The 10 crystals of space group F-43m that contain sulfur in the table were treated with PBE in VASP, and their density and lattice parameter a are given as calculated. The column of mean atomic mass is fixed by the composition and does not depend on the calculations.

| crystal | mean atomic mass (u) | density (g/cm³) | a (Å) |
|---|---|---|---|
| ZrTaS4 | 66.74 | 6.7 | 7.36 |
| Ge5S | 65.87 | 5.5 | 7.82 |
| VMoS4 | 45.86 | 5.2 | 7.06 |
| HfS4 | 61.35 | 5.1 | 7.38 |
| TiSnS4 | 49.14 | 4.5 | 7.56 |
| Hf3S5 | 86.97 | 4.1 | 10.43 |
| La2AgS4 | 73.42 | 3.8 | 9.63 |
| Sb3S5 | 65.70 | 3.0 | 10.57 |
| Ga2TeS5 | 53.42 | 2.6 | 10.27 |
| MgBPS4 | 27.76 | 1.6 | 9.32 |

Among these crystals, the density is highest for ZrTaS4 (6.7 g/cm³) and lowest for MgBPS4 (1.6 g/cm³). Crystals with a higher density tend to have a smaller lattice parameter a. The trend does not hold for Hf3S5 relative to MgBPS4. The density is higher for Hf3S5 (4.1 g/cm³) than for MgBPS4 (1.6 g/cm³), while the lattice parameter a is larger for Hf3S5 (10.43 Å) than for MgBPS4 (9.32 Å). Densities from PBE are usually slightly too low, as its volumes are slightly larger than measured.